### Crystals of 5 elements, calculated density and band gap

We calculated density and band gap for 14 crystals of 5 elements with LDA. SIESTA was used for all runs. The results are listed below.

```
crystal,structure,density (g/cm³),band gap (eV)
NaLiSi2Ge2N6,Cm,4.01,3.75
Li4Cd2SiGeO8,Pm,4.59,2.67
Ti4Pb2ClO9F,Cm,6.00,2.16
Zn2AlAgSe2S2,Fmm2,4.76,1.56
Al3Ga3SbAs3P2,Cm,4.29,1.04
Na2MgSnSe3S,Cm,3.41,0.81
Ti2Tl2AsPSe10,Cm,5.54,0.36
NaIn2CuTe2Se2,C2,5.20,0.35
LiInBiSb7Te14,Pm,6.81,0.00
ZrHfTe2SeS,Pm,7.09,0.00
LiInBi4Sb4Te14,P2/m,7.26,0.00
Sr2CaCu2Bi2O8,I4/mmm,7.27,0.00
In2CuAuTe2Se2,C2,6.67,0.00
ZrHfV2Si2Ge2,Pmm2,7.65,0.00
```

Where the density is higher, the band gap is mostly smaller. The tendency does not hold for Li4Cd2SiGeO8 and Na2MgSnSe3S. Here Li4Cd2SiGeO8 has the higher density, 4.59 g/cm³ against 3.41 g/cm³, but a larger band gap, 2.67 eV against 0.81 eV. Splitting the table, the 3 crystals that contain sodium average 4.21 g/cm³ in density. The others average 6.18 g/cm³.